**Crystals of four elements: net spin moment per atom outside the frozen 4f shells, volume per atom and formation energy**

The table below gives the calculated net spin moment per atom outside the frozen 4f shells, volume per atom and formation energy of 8 crystals of four elements, obtained with PBE+U in VASP. The mean atomic mass column is derived from the formula and is not a result of the runs.

```
crystal,"net moment per atom, without frozen 4f (μB)",volume per atom (Å³),formation energy (eV/atom),mean atomic mass (u)
NdGd3Cu2Si6 (P6/mmm),1.8,19.6,-0.71,76.0
Eu2DyIn3Pb2 (Cmcm),1.8,29.8,-0.44,153.2
SmGd3Al4O12 (Pm),1.1,10.7,-3.69,46.1
Sm4EuZn3Be2 (P4/mmm),0.7,23.6,-0.07,96.8
Nd3EuCo3Ge8 (Pmm2),0.5,19.8,-0.60,89.5
K3DyV2O8 (P-3m1),0.0,17.2,-2.74,36.4
CaPrMn4O7 (C2),0.0,14.5,-2.41,39.4
EuDy3Zn5Si6 (Cmc2_1),0.0,19.8,-0.45,75.7
```

At the top end, Eu2DyIn3Pb2 reaches a volume per atom of 29.8 Å³, and at the bottom end SmGd3Al4O12 has 10.7 Å³. Crystals with a higher formation energy tend to have a larger volume per atom as well. One exception is Sm4EuZn3Be2, whose formation energy of −0.07 eV/atom is higher than the −0.44 eV/atom of Eu2DyIn3Pb2, whilst its volume per atom, 23.6 Å³, is smaller than 29.8 Å³. Of the crystals listed, 3 contain oxygen. Their mean volume per atom is 14.1 Å³, compared with 22.5 Å³ for the rest.